Computed Poisson's ratio and mean nearest-neighbour distance for crystals that contain phosphorus

The table below gives the Poisson's ratio and mean nearest-neighbour distance of 15 crystals that contain phosphorus, all calculated with MACE-MPA-0 in MACE 0.3.16.

| crystal | Poisson's ratio | mean nearest-neighbour distance (Å) |
|---|---|---|
| Ca4AsPO (I4mm) | 0.229 | 2.57 |
| BaNa3Sr2P3 (Amm2) | 0.234 | 3.03 |
| Ta4PBr (P4mm) | 0.260 | 2.73 |
| AlGa2AsP2 (P3m1) | 0.289 | 2.39 |
| LuYBiP (R3m) | 0.291 | 2.88 |
| ZrHfCoP (P-1) | 0.293 | 2.48 |
| Al2SbP (P-4m2) | 0.294 | 2.48 |
| Al4In2As5P (Cm) | 0.313 | 2.48 |
| Al8P7N (R3m) | 0.338 | 2.29 |
| Al3AsPN (P3m1) | 0.343 | 2.16 |
| MgGeAsP (I2_12_12_1) | 0.347 | 2.43 |
| Fe6Ni2As3P (Pm) | 0.357 | 2.30 |
| Mg3Si2GeP6 (P31m) | 0.364 | 2.31 |
| Pt3P2Se2 (I2_13) | 0.386 | 2.30 |
| ZnNiPCl (I-4m2) | 0.430 | 2.36 |

Broadly, the larger the mean nearest-neighbour distance, the lower the Poisson's ratio, though the rule is not strict. ZnNiPCl goes against this: its mean nearest-neighbour distance is larger than that of Al3AsPN (2.36 Å against 2.16 Å), yet its Poisson's ratio is higher (0.430 against 0.343).

The same happens with Al2SbP and AlGa2AsP2. Al2SbP has the larger mean nearest-neighbour distance, at 2.48 Å compared with 2.39 Å, and yet its Poisson's ratio is higher, at 0.294 compared with 0.289 for AlGa2AsP2. Of all the crystals here, ZnNiPCl has the highest Poisson's ratio (0.430) and Ca4AsPO the lowest (0.229). Although AlGa2AsP2 and ZnNiPCl share nearly the same mean nearest-neighbour distance, 2.39 Å against 2.36 Å, the Poisson's ratio of AlGa2AsP2 is 0.289 and that of ZnNiPCl is 0.430, a clear difference.